Calculations with SevenNet-0+D3(BJ) in SevenNet provide the elastic constant C12, elastic constant C33, formation energy and minimum optical phonon frequency of the 19 crystals that contain aluminium gathered in the table below.

| crystal | structure | C12 (GPa) | C33 (GPa) | formation energy (eV/atom) | min. optical phonon at Γ (cm⁻¹) |
|---|---|---|---|---|---|
| ScAl2GaN4 | P-42m | 155 | 245 | -1.3033 | 198.00 |
| YScAlN3 | P3m1 | 163 | 392 | -1.6545 | 151.21 |
| AlInO3 | R3c | 149 | 222 | -2.3484 | 139.69 |
| AlIn3O6 | R3 | 148 | 213 | -1.9927 | 126.13 |
| YScAl2O6 | P-3m1 | 135 | 301 | -3.3466 | 121.94 |
| Sc4AlN5 | R-3m | 169 | 419 | -1.9467 | 116.62 |
| LaYAl2O6 | P-3m1 | 132 | 267 | -3.2542 | 98.70 |
| La2YAlO6 | R-3 | 116 | 223 | -3.4528 | 86.61 |
| AlGaIn2O6 | P-6m2 | 149 | 277 | -2.1067 | 83.27 |
| Al2BiAs | P-4m2 | 42 | 71 | -0.1018 | 74.13 |
| Al2SeS | R3m | 22 | 31 | -0.7804 | 49.02 |
| AlGaCu2O4 | P-3m1 | 88 | 541 | -1.7461 | 47.76 |
| AlHgAsSe | R3m | 41 | 109 | -0.3192 | 44.64 |
| AlIn6Sb7 | R3 | 36 | 62 | -0.0425 | 41.21 |
| Al3SbAs2 | P3m1 | 48 | 112 | -0.2952 | 27.09 |
| AlGaSbAs | P3m1 | 43 | 96 | -0.2153 | 25.88 |
| Al4TeSeS2 | R3m | 15 | 42 | -0.6361 | 23.69 |
| AlGa3In2Sb6 | P3m1 | 37 | 74 | -0.0614 | 21.89 |
| Al3Ga5Se6S2 | P3m1 | 26 | 43 | -0.6518 | 10.93 |

- The elastic constant C33 and the elastic constant C12 tend to go together: where the elastic constant C33 is higher, the elastic constant C12 is mostly higher as well.
- Compare AlGaCu2O4 and ScAl2GaN4. Although the elastic constant C33 of AlGaCu2O4 is higher (541 GPa against 245 GPa), its elastic constant C12 (88 GPa) is lower than the 155 GPa of ScAl2GaN4.
- The comparison of LaYAl2O6 with AlInO3 also runs against the trend. With an elastic constant C33 of 267 GPa, LaYAl2O6 exceeds the 222 GPa of AlInO3 and thus has the higher elastic constant C33, but its elastic constant C12 (132 GPa) is lower than the value of 149 GPa obtained for AlInO3.
- A mean elastic constant C12 of 162 GPa is found for the 3 crystals that contain nitrogen, and of 77 GPa for the rest.

It should be kept in mind that such calculations say nothing about whether every one of these crystals can be made. Some exist only on paper.